Band gap and transverse speed of sound of crystals of space group R-3m

For 13 crystals of space group R-3m, the band gap and transverse speed of sound were calculated with r2SCAN in GPAW, and the table gathers the results. No calculation is behind the mean atomic mass. The formula of each crystal determines it.

```json
[
  {"crystal": "AuPt", "band gap (eV)": 0.0, "mean atomic mass (u)": 196.03, "transverse speed of sound (km/s)": 1.53},
  {"crystal": "Rh3Pb2Te2", "band gap (eV)": 0.0, "mean atomic mass (u)": 139.76, "transverse speed of sound (km/s)": 1.93},
  {"crystal": "ZrHf", "band gap (eV)": 0.0, "mean atomic mass (u)": 134.86, "transverse speed of sound (km/s)": 2.01},
  {"crystal": "Pb2SeS", "band gap (eV)": 0.6, "mean atomic mass (u)": 131.36, "transverse speed of sound (km/s)": 1.99},
  {"crystal": "LaTlSe2", "band gap (eV)": 2.0, "mean atomic mass (u)": 125.31, "transverse speed of sound (km/s)": 1.78},
  {"crystal": "AlPt", "band gap (eV)": 0.0, "mean atomic mass (u)": 111.03, "transverse speed of sound (km/s)": 2.22},
  {"crystal": "LaTlS2", "band gap (eV)": 2.3, "mean atomic mass (u)": 101.85, "transverse speed of sound (km/s)": 1.98},
  {"crystal": "ZnAg", "band gap (eV)": 0.0, "mean atomic mass (u)": 86.62, "transverse speed of sound (km/s)": 1.72},
  {"crystal": "HfZn3Ga3", "band gap (eV)": 0.0, "mean atomic mass (u)": 83.40, "transverse speed of sound (km/s)": 2.58},
  {"crystal": "YZn", "band gap (eV)": 0.0, "mean atomic mass (u)": 77.14, "transverse speed of sound (km/s)": 2.20},
  {"crystal": "GaP", "band gap (eV)": 1.0, "mean atomic mass (u)": 50.35, "transverse speed of sound (km/s)": 3.70},
  {"crystal": "MoB3", "band gap (eV)": 0.0, "mean atomic mass (u)": 32.09, "transverse speed of sound (km/s)": 6.30},
  {"crystal": "GaIn3H12", "band gap (eV)": 0.9, "mean atomic mass (u)": 26.64, "transverse speed of sound (km/s)": 2.92}
]
```

AuPt has the lowest transverse speed of sound in the set, 1.53 km/s, while that of MoB3 is the highest, at 6.30 km/s. Sorting the table by mean atomic mass reveals a broad trend: crystals with a higher mean atomic mass mostly have a lower transverse speed of sound. The rule does not hold for every pair. ZrHf has a higher mean atomic mass than ZnAg (134.86 u against 86.62 u), yet a higher transverse speed of sound (2.01 km/s against 1.72 km/s).